Runs with LDA in GPAW 26.7.0 give the density, volume per atom and density of states near the Fermi level of 7 crystals of space group Pmm2 that contain tin shown below. The calculations do not produce the mean atomic mass. The formula determines it.

```
crystal     density (g/cm³)  volume per atom (Å³)  mean atomic mass (u)  DOS within 0.2 eV of the Fermi level (states/eV per atom)
Ni3Cu3Sn2              9.98                12.569                  75.5                                                        0.5
SiGeSn2                5.23                26.820                  84.5                                                        0.1
Cu3Ag3Sn2             10.02                15.572                  94.0                                                        0.3
Li3ZnPt3Sn            11.46                14.314                  98.8                                                        0.4
CdSnTeSe               6.87                26.445                 109.4                                                        0.1
Zr3Hf4Sn              10.91                21.058                 138.3                                                        0.9
Ge3SnPb4               7.63                31.713                 145.7                                                        0.2
```

Of all entries, Ge3SnPb4 has the largest volume per atom, 31.713 Å³, and Ni3Cu3Sn2 the smallest, 12.569 Å³. A higher density of states near the Fermi level mostly comes with a smaller volume per atom. Not every pair follows the rule. The density of states near the Fermi level of Zr3Hf4Sn is higher than that of Li3ZnPt3Sn, 0.9 states/eV per atom against 0.4 states/eV per atom, yet its volume per atom, 21.058 Å³, is larger than that of Li3ZnPt3Sn, 14.314 Å³.